**Crystals of space group P6_3/mmc: computed band gaps**

For 9 crystals of space group P6_3/mmc we compute the band gaps with HSEsol in VASP. The table gives the values. We first relax all structures with PBE and then run the calculations on them. The formula fixes the mean atomic mass, so this column is not a calculated result.

| crystal | band gap (eV) | mean atomic mass (u) |
|---|---|---|
| SiO2 | 7.2 | 20 |
| NaAuTe | 0.0 | 116 |
| LaAlO3 | 4.8 | 43 |
| Si | 1.1 | 28 |
| TaPbS2 | 0.0 | 113 |
| CaGa2P2 | 0.6 | 48 |
| GaInO3 | 2.8 | 47 |
| GaCuO2 | 2.2 | 41 |
| AgBiO2 | 1.6 | 87 |

The mean atomic mass and the band gap tend to run in opposite directions: where the mean atomic mass is higher, the band gap is usually smaller. A case that does not fit is the comparison of GaInO3 (mean atomic mass 47 u, band gap 2.8 eV) with Si (mean atomic mass 28 u, band gap 1.1 eV), where the higher mean atomic mass is accompanied by a larger band gap. For the 5 crystals that contain oxygen, the mean band gap is 3.7 eV, compared with 0.4 eV for the rest.